Calculated minimum direct gaps of crystals of four elements

The minimum direct gaps were calculated for 9 crystals of four elements. The method is rSCAN. The program is GPAW. Relaxation of the structures was done earlier, with r2SCAN. Mean atomic mass is fixed by the formula. It is not an output of the calculations.

| crystal | mean atomic mass (u) | minimum direct gap (eV) |
|---|---|---|
| SrTiAl2O6 (R32) | 29 | 2.2 |
| Sc2BeP2S (P-6m2) | 32 | 1.5 |
| Y2AlInN4 (P3m1) | 47 | 1.5 |
| Sr2ZrSnO6 (Fm-3m) | 48 | 5.0 |
| Y2ScInN4 (Cm) | 49 | 1.7 |
| Al6GaAs6N (Cm) | 50 | 1.1 |
| LaAl2BiO6 (P4/mmm) | 50 | 3.9 |
| Ta3NbN4O4 (Cm) | 63 | 2.6 |
| Sn3TeSeS (P3m1) | 99 | 0.3 |

The largest value of the minimum direct gap is 5.0 eV, for Sr2ZrSnO6. The smallest is 0.3 eV, for Sn3TeSeS. No clear tendency connects the mean atomic mass with the minimum direct gap in these crystals. The mean minimum direct gap is 3.4 eV for the crystals that contain oxygen. There are 4 of them. The mean for all other crystals is 1.2 eV.